Table of defect formation energy, maximum shift of a host atom, maximum gap near the Fermi level and outward shift of the neighbours for silicon vacancies

For 12 silicon vacancies, we calculated the defect formation energy, maximum shift of a host atom, maximum gap near the Fermi level and outward shift of the neighbours with PBE, using Quantum ESPRESSO, and collect the results in the following table.

```
crystal,crystal structure,defect,defect formation energy (eV),max. shift of a host atom (Å),max. gap near the Fermi level (eV),mean outward shift of neighbours (Å)
Si14GeSn,P-42m,"Si vacancy (site 3 of 5), cell of 31 atoms",2.597,0.9,0.67,0.9
Si3N4,P31c,"Si vacancy (site 1 of 2), cell of 27 atoms",9.671,1.1,2.77,0.5
SiC,P6_3mc,"Si vacancy (site 2 of 2), +4.5% biaxial strain in the (0001) plane, cell of 31 atoms",6.470,0.4,0.89,0.3
RbAlSiO4,P6_3,"Si vacancy, cell of 41 atoms",15.688,0.4,3.69,0.3
Si5GeN8,R-3m,"Si vacancy (4-fold site), cell of 27 atoms",9.640,0.2,2.13,0.2
Si3Ge3N8,Pm,"Si vacancy (site 3 of 3), cell of 27 atoms",11.097,0.2,2.07,0.1
ZrHfSi2O8,I-4m2,"Si vacancy (site 1 of 2), cell of 35 atoms",14.703,0.1,3.71,0.1
TiSiO4,P-6m2,"Si vacancy, cell of 35 atoms",16.141,0.1,3.09,0.0
Si5P6O25,R-3,"Si vacancy (site 3 of 3), cell of 35 atoms",14.578,0.2,5.16,-0.1
SiO2,P3_121,"Si vacancy, cell of 26 atoms",15.818,0.5,4.08,-0.1
Si2GeO6,C2,"Si vacancy, cell of 35 atoms",14.025,1.0,2.44,-0.3
SiS2,I-42d,"Si vacancy, cell of 23 atoms",4.606,0.9,1.98,-0.5
```

- At the two ends of the range in maximum gap near the Fermi level are the Si vacancy in Si5P6O25, with 5.16 eV, and the Si vacancy in Si14GeSn, with 0.67 eV.
- Looking down the table, one sees that the defect formation energy mostly follows the maximum gap near the Fermi level: crystals with a larger maximum gap near the Fermi level usually have a higher defect formation energy.
- The Si vacancy in Si5P6O25 is an exception to this trend: its maximum gap near the Fermi level is larger than that of the Si vacancy in TiSiO4 (5.16 eV against 3.09 eV), yet its defect formation energy is lower (14.578 eV against 16.141 eV).
- Averaged over the 6 crystals that contain oxygen, the maximum gap near the Fermi level is 3.69 eV. For the others, the mean is 1.75 eV.

Defect energies are for neutral defects, with atoms exchanged with the pure elements.